The following table gives band gap and volume per atom for 10 crystals that contain aluminium. The values were obtained from SCAN+rVV10 calculations performed with VASP 6.6.1.

```
crystal               band gap (eV)  volume per atom (Å³)
TiAl (P4/mmm)                   0.0                  16.0
AlSiCN (P3m1)                   3.8                  10.3
Al2Ru (antifluorite)            0.0                  16.1
AlGaTlP3 (P3m1)                 0.8                  22.2
Al2Ir (antifluorite)            0.0                  16.4
AlAgSe2 (R-3m)                  1.3                  22.7
Li4AlGaRh2 (P-4m2)              0.0                  12.9
AlAgS2 (P3m1)                   2.3                  18.0
Li2AlRh (F-43m)                 0.0                  12.9
Al2GaP3 (Imm2)                  1.9                  20.3
```

Comparing volume per atom with band gap across the table reveals no clear trend.